### Calculated volume per atom, formation energy and net spin moment per atom for crystals that contain iron

Below are 10 crystals that contain iron. Their volume per atom, formation energy and net spin moment per atom come from PBE calculations carried out in VASP. Only the mean atomic mass is taken from the formula. The other values are calculated.

| crystal | mean atomic mass (u) | volume per atom (Å³) | formation energy (eV/atom) | net moment per atom (μB) |
|---|---|---|---|---|
| MnFe3 (P4/mmm) | 56 | 11.2 | 0.064 | 1.854 |
| Fe2CoAu (P4/mmm) | 92 | 13.3 | 0.106 | 1.814 |
| YFe10Si2 (Immm) | 54 | 12.6 | -0.247 | 1.548 |
| Mn3FeGe4 (R3) | 64 | 13.3 | -0.123 | 0.900 |
| MnFeP (Pnma) | 47 | 11.2 | -0.564 | 0.805 |
| Ta3Fe2NiC (Fd-3m) | 104 | 13.0 | -0.311 | 0.244 |
| ScAl4Fe4Sn4 (Fmm2) | 65 | 16.9 | -0.019 | 0.000 |
| Zr9FeMo4 (P6_3/mmc) | 90 | 20.1 | -0.094 | 0.000 |
| Y2Fe3SiGe4 (C2/c) | 66 | 16.1 | -0.516 | 0.000 |
| CdFeTe2 (P-4m2) | 106 | 31.4 | -0.098 | 0.000 |

- Of the crystals listed, 3 contain manganese. Their mean net spin moment per atom is 1.186 μB, compared with 0.515 μB for the others.
- Crystals with a larger volume per atom mostly have a smaller net spin moment per atom.
- Fe2CoAu and MnFeP go against this tendency: Fe2CoAu has the larger volume per atom (13.3 Å³ against 11.2 Å³), yet its net spin moment per atom, 1.814 μB, is larger than that of MnFeP, 0.805 μB.

Calculations of this kind do not show whether all of these crystals can be made. Some of them exist only on paper.